The table lists volume per atom, formation energy and density for 16 crystals of three elements, calculated with optB88-vdW in CP2K 2026.2.

```
crystal    structure  volume per atom (Å³)  formation energy (eV/atom)  density (g/cm³)
Ge2Sb2Te5         Cm                  33.4                      -0.068              5.7
Pb2SeS        P4/mmm                  29.4                      -0.678              7.4
TaSiC2         P-4m2                  12.5                       0.104              7.8
Cd3Pt2Sn         R3m                  22.8                      -0.260             10.3
HfSeS         P2_1/m                  24.2                      -1.655              6.6
AlGaSe3         Imma                  22.7                      -0.528              4.9
WMoC             R3m                  12.5                      -0.083             12.9
NbWC             R3m                  13.3                      -0.264             12.0
ZrMoS4            Cm                  20.1                      -1.245              4.3
SiSn2Pb         Pmm2                  34.4                       0.219              5.7
AlGa4Sb5        Imm2                  30.5                      -0.189              5.0
ZnSnN2           R3m                  14.2                       0.082              6.2
CdSnS2        P4/mmm                  23.5                      -0.614              5.2
CdPb3Se4       Pm-3m                  29.4                      -0.575              7.4
In2TeS          Ima2                  30.3                      -0.420              5.3
Pt2SiGe         Pmma                  16.0                      -0.361             12.7
```

The density and the formation energy show no clear relation in this table.